We calculate the density, band gap and mean nearest-neighbour distance of 9 crystals that contain scandium. We use PBE and run the calculations in VASP 6.6.1. The table below shows the results. The column of mean atomic mass needs no calculation. The formula determines it.

```
crystal,structure,mean atomic mass (u),density (g/cm³),band gap (eV),mean nearest-neighbour distance (Å)
YSc3O6,R3,32,4.22,4.288,2.095
Sc2GaInCd2O8,C2/m,45,5.58,1.814,2.106
Sc3GaIn2N6,P31m,43,4.94,1.501,2.068
Sc3AlGa2N6,C2/m,32,5.11,1.279,2.145
ScGaInAs3,P3m1,76,4.58,0.182,2.582
Ca4ScNbSe8,C2/m,66,4.03,0.000,2.690
Sc2InB3N6,Amm2,27,4.04,0.000,1.580
Sc4AlInFe2,Pmmm,54,4.96,0.000,2.787
Sc2NbVSi4,Pm,43,4.47,0.000,2.517
```

Sc2InB3N6 shows the smallest mean nearest-neighbour distance, 1.580 Å. Sc4AlInFe2 shows the largest, 2.787 Å. As a rule, a larger mean nearest-neighbour distance comes with a higher mean atomic mass. The rule is a tendency, not a law. Sc3GaIn2N6 has a mean nearest-neighbour distance of 2.068 Å and a mean atomic mass of 43 u. Sc3AlGa2N6 has a larger mean nearest-neighbour distance, 2.145 Å. Its mean atomic mass, 32 u, is nonetheless lower. This pair goes against the trend.

As a rule, PBE underestimates band gaps compared with measurement.